## Calculated density of states near the Fermi level, density and Fermi velocity of crystals that contain arsenic

For each of 9 crystals that contain arsenic, the table gives the density of states near the Fermi level, density and Fermi velocity as calculated with LDA in CP2K.

\begin{tabular}{lrrr}
\hline
crystal & DOS within 0.2 eV of the Fermi level (states/eV per atom) & density (g/cm³) & mean Fermi velocity (×10⁵ m/s) \\
\hline
VAs (NiAs type) & 0.660 & 7.3 & 2.22 \\
CdSiAs2 (P3m1) & 0.383 & 5.1 & 3.93 \\
CoAs (NiAs type) & 0.612 & 8.6 & 4.79 \\
Co2AsP (P-6m2) & 0.583 & 7.6 & 4.90 \\
AlSbAs2 (P-4m2) & 0.374 & 4.6 & 5.57 \\
Ni2AsP (P-6m2) & 0.485 & 7.3 & 5.61 \\
AlAs (NiAs type) & 0.186 & 4.8 & 7.03 \\
GaAlAs2 (R-3m) & 0.496 & 5.6 & 7.53 \\
GaInSbAs (C2/m) & 0.371 & 7.2 & 10.52 \\
\hline
\end{tabular}

On the whole, a higher density goes with a higher density of states near the Fermi level. One departure from the tendency involves GaInSbAs and CdSiAs2. Although GaInSbAs has the higher density of the two, at 7.2 g/cm³ against 5.1 g/cm³, its density of states near the Fermi level of 0.371 states/eV per atom is lower than the 0.383 states/eV per atom of CdSiAs2. Averaged over the 3 crystals that contain aluminium, the density is 5.0 g/cm³. For the others the mean is 7.2 g/cm³. Compare VAs and GaInSbAs: the density differs little (7.3 g/cm³ against 7.2 g/cm³), while the density of states near the Fermi level differs markedly (0.660 states/eV per atom against 0.371 states/eV per atom).

Calculations with LDA typically underestimate volumes by a small amount, leading to densities that are slightly too high.